For 9 crystals of the CsCl type, the lattice parameter a, melting point and heat capacity at 300 K were calculated with PBEsol, using VASP 6.6.1. The results are collected in the table that follows. Melting was simulated with a machine-learned potential, and the result corrected to PBEsol.

| crystal | a (Å) | melting point (K) | isobaric heat capacity at 300 K (J/(K·mol of atoms)) |
|---|---|---|---|
| AlRh | 2.972 | 2638.4 | 22.71 |
| AlRu | 2.976 | 2541.4 | 22.92 |
| ScPt | 3.263 | 2160.7 | 25.18 |
| InRh | 3.190 | 1791.4 | 24.91 |
| ScCu | 3.214 | 1396.6 | 24.77 |
| CaHg | 3.721 | 1185.6 | 25.56 |
| MgAg | 3.283 | 1098.0 | 24.72 |
| SrHg | 3.924 | 1074.5 | 26.02 |
| BaHg | 4.088 | 1042.2 | 26.04 |

As a rule, though not without exceptions, the heat capacity at 300 K rises with the lattice parameter a. The trend fails for MgAg against InRh: MgAg leads in lattice parameter a (3.283 Å against 3.190 Å), but its heat capacity at 300 K is lower (24.72 J/(K·mol of atoms) against 24.91 J/(K·mol of atoms)). Among these crystals, BaHg has the highest heat capacity at 300 K, at 26.04 J/(K·mol of atoms), and AlRh the lowest, at 22.71 J/(K·mol of atoms).